We report the formation energy and mean nearest-neighbour distance of 12 crystals that contain aluminium. The values were obtained from SevenNet-0 calculations in SevenNet. The calculations do not provide the mean atomic mass. It is obtained from the formula of each crystal.

```
crystal,structure,mean atomic mass (u),formation energy (eV/atom),mean nearest-neighbour distance (Å)
HfAl2PbO6,R32,53.6,-2.5842,1.9824
GaAlSb2,C222,85.1,0.0628,2.8468
LuScAl2Se6,P2_1/c,74.8,-1.1739,2.5352
Al4Ni,R-3m,33.3,-0.1827,2.6125
Al3NiCu,P3m1,40.6,-0.4338,2.4425
Al3Cu,Cu3Au type,36.1,-0.0306,2.7695
ScAlGaInSe6,Cm,73.0,-0.8151,2.5448
AlInTe3,P6_3/mmc,104.9,-0.2791,2.8140
AlGaIn2N4,Ama2,47.8,-0.4088,1.9791
AlAu2PbO4,P-3m1,86.5,-1.1070,2.0735
LaScAl2O6,I-42m,33.4,-3.2302,1.9904
AlAu,R-3m,112.0,-0.3642,2.6924
```

Of all crystals listed, GaAlSb2 has the highest formation energy (0.0628 eV/atom), while LaScAl2O6 has the lowest formation energy (-3.2302 eV/atom). There is a tendency for the mean nearest-neighbour distance to be larger where the formation energy is higher. A departure from this pattern appears for AlGaIn2N4 and LuScAl2Se6. The formation energy is higher for AlGaIn2N4 (-0.4088 eV/atom) than for LuScAl2Se6 (-1.1739 eV/atom), yet the mean nearest-neighbour distance is smaller for AlGaIn2N4 (1.9791 Å) than for LuScAl2Se6 (2.5352 Å).